Calculated formation energy and mean nearest-neighbour distance for crystals that contain lanthanum

10 crystals that contain lanthanum. Columns: formation energy and mean nearest-neighbour distance. Values calculated with PBEsol, run in VASP.

| crystal | structure | formation energy (eV/atom) | mean nearest-neighbour distance (Å) |
|---|---|---|---|
| KLaHfTiO6 | Pm | -3.287 | 2.0925 |
| La2MnO4 | I4/mmm | -2.853 | 2.1313 |
| LaNb2AgO7 | I-4m2 | -2.624 | 2.0262 |
| LiLaSO | P4/nmm | -2.542 | 2.3892 |
| La4P2O3 | P-6m2 | -2.402 | 2.5418 |
| LaAgSO | P3m1 | -1.774 | 2.3919 |
| CsLaTi2Se6 | P-6m2 | -1.263 | 2.7151 |
| LaIr3SiGe | P6/mmm | -0.826 | 2.5793 |
| LaCuSn | P6_3/mmc | -0.607 | 2.8500 |
| LaNi5 | P6/mmm | -0.271 | 2.4899 |

- Of all entries, LaCuSn has the largest mean nearest-neighbour distance and LaNb2AgO7 the smallest (2.8500 Å and 2.0262 Å).
- Crystals with a larger mean nearest-neighbour distance mostly have a higher formation energy as well.
- Exception: CsLaTi2Se6 has the larger mean nearest-neighbour distance (2.7151 Å vs 2.4899 Å for LaNi5), but its formation energy is lower (-1.263 eV/atom vs -0.271 eV/atom).